**Mean nearest-neighbour distance and surface energy calculated for films with (001) faces that contain silicon**

The table below lists the mean nearest-neighbour distance and surface energy of 12 films with (001) faces that contain silicon, all calculated with MACE-MPA-0 in MACE.

```
crystal         crystal structure    film  mean nearest-neighbour distance (Å)  surface energy (J/m²)
BaSi(001)                    Cmcm   8.2 Å                               2.8563                  0.467
CaSi(001)                    Cmcm   3.9 Å                               2.6360                  0.741
Ta2WSi6(001)                 C222  13.1 Å                               2.5778                  2.054
W3Mo2Si10(001)               Fmmm  11.4 Å                               2.5504                  1.956
W2MoSi6(001)                 C2/m  13.4 Å                               2.5356                  2.606
Nb2MnSi6(001)                C222  13.1 Å                               2.5288                  1.966
TiCr2Si6(001)                C222   6.3 Å                               2.4945                  1.910
PdSi(001)                   P2_13   4.8 Å                               2.4671                  0.655
RuSi(001)                   P2_13   9.4 Å                               2.4411                  2.046
NiSi(001)                   P2_13   6.7 Å                               2.3291                  1.247
FeSi(001)                   P2_13  13.3 Å                               2.2862                  2.084
ZnSiO3(001)                  C2/m  11.0 Å                               1.7837                  0.670
```

No clear relation between the mean nearest-neighbour distance and the surface energy is apparent in this table.